Mean nearest-neighbour distance, work function and surface energy in films with (100) faces, calculated values

Listed below are 10 films with (100) faces with their mean nearest-neighbour distance, work function and surface energy, all calculated in the unnamed plane-wave code with r2SCAN.

| crystal | crystal structure | film | mean nearest-neighbour distance (Å) | work function (eV) | surface energy (J/m²) |
|---|---|---|---|---|---|
| Y2AlSi2(100) | Immm | 10.2 Å | 2.673 | 3.6 | 1.494 |
| Ga3Sb2N(100) | I-4m2 | 3.9 Å | 2.251 | 4.5 | 0.303 |
| Zr2Au(100) | I4/mmm | 9.9 Å | 2.904 | 3.4 | 1.895 |
| Au9HgSn2(100) | C2 | 4.4 Å | 2.707 | 4.7 | 0.742 |
| YSc2In2N5(100) | C2/m | 18.7 Å | 2.222 | 5.0 | 2.403 |
| SrCu2Sb2(100) | P4/nmm | 9.0 Å | 2.724 | 4.1 | 0.655 |
| PdPtGe2(100) | Pmn2_1 | 3.7 Å | 2.520 | 5.1 | 0.888 |
| LaMg2Zn2(100) | I4/mmm | 8.6 Å | 2.730 | 3.3 | 0.981 |
| AlCu(100) | C2/m | 7.6 Å | 2.541 | 4.6 | 1.414 |
| In(100) | I4/mmm | 6.7 Å | 3.194 | 4.2 | 0.416 |

YSc2In2N5(100) has the highest surface energy in the table (2.403 J/m²). The lowest belongs to Ga3Sb2N(100) (0.303 J/m²). The surface energy does not follow the mean nearest-neighbour distance in any clear way here. With almost equal mean nearest-neighbour distance, 2.251 Å for Ga3Sb2N(100) and 2.222 Å for YSc2In2N5(100), the two differ clearly in surface energy: 0.303 J/m² against 2.403 J/m².